The following table presents the Poisson's ratio, shear modulus and longitudinal speed of sound of 9 crystals of two elements, as calculated with GAM using VASP 6.6.1.

```
crystal	structure	Poisson's ratio	shear modulus (GPa)	longitudinal speed of sound (km/s)
CO2	I-42d	0.16	135.04	10.29
TiP	rock salt	0.25	77.87	7.24
ScP	rock salt	0.23	61.37	7.14
VIr	P4/mmm	0.27	142.46	5.53
GaP	rock salt	0.31	31.61	4.83
Sc2Se3	C2/m	0.29	23.50	4.34
GeO2	I-42d	0.23	20.49	4.10
HfIr	P4/mmm	0.33	74.71	4.10
SnO2	I-42d	0.31	7.58	2.78
```

A higher longitudinal speed of sound is, for the most part, accompanied by a lower Poisson's ratio. A counterexample is provided by VIr and GeO2. With a longitudinal speed of sound of 5.53 km/s, VIr exceeds the 4.10 km/s of GeO2 in this respect, yet its Poisson's ratio is higher: 0.27, as opposed to 0.23 for GeO2. Of all the entries, HfIr shows the highest Poisson's ratio (0.33), while CO2 shows the lowest Poisson's ratio (0.16).